The table lists density and mean nearest-neighbour distance for 9 crystals of space group Pm, calculated at the PET-OMAD-S level with UPET 0.3.1. The mean atomic mass is not a calculated result but follows from the formula.

| crystal | density (g/cm³) | mean atomic mass (u) | mean nearest-neighbour distance (Å) |
|---|---|---|---|
| ScAl2BN4 | 3.379 | 20.7 | 1.75 |
| ScAl2InN4 | 4.509 | 33.7 | 1.94 |
| Cu6SbAsS8 | 4.726 | 52.2 | 2.26 |
| ZrNbPd2Si4 | 6.888 | 63.7 | 2.50 |
| Ni3PdSi2Sn2 | 7.961 | 72.0 | 2.36 |
| AlGa4In3As8 | 5.246 | 78.1 | 2.49 |
| AlGaIn2As4 | 5.119 | 78.3 | 2.50 |
| In4AsP3 | 4.989 | 78.4 | 2.56 |
| Ta2VMoP4 | 8.911 | 79.1 | 2.44 |

The density ranges from 3.379 g/cm³ for ScAl2BN4 to 8.911 g/cm³ for Ta2VMoP4. In general, the density is higher where the mean atomic mass is higher. The tendency does not hold for In4AsP3 and ZrNbPd2Si4. With a higher mean atomic mass (78.4 u against 63.7 u), In4AsP3 still has a lower density (4.989 g/cm³ against 6.888 g/cm³). In4AsP3 is less dense than ZrNbPd2Si4 although its atoms are heavier. They take up more room, with a volume per atom of 26.092 Å³ against 15.347 Å³, and since density is mean atomic mass divided by volume per atom, this accounts for the difference. The mean atomic mass barely separates In4AsP3 (78.4 u) from Ta2VMoP4 (79.1 u). The density does: 4.989 g/cm³ against 8.911 g/cm³. The mean density is 4.563 g/cm³ for the 4 crystals that contain aluminium and 6.695 g/cm³ for all others.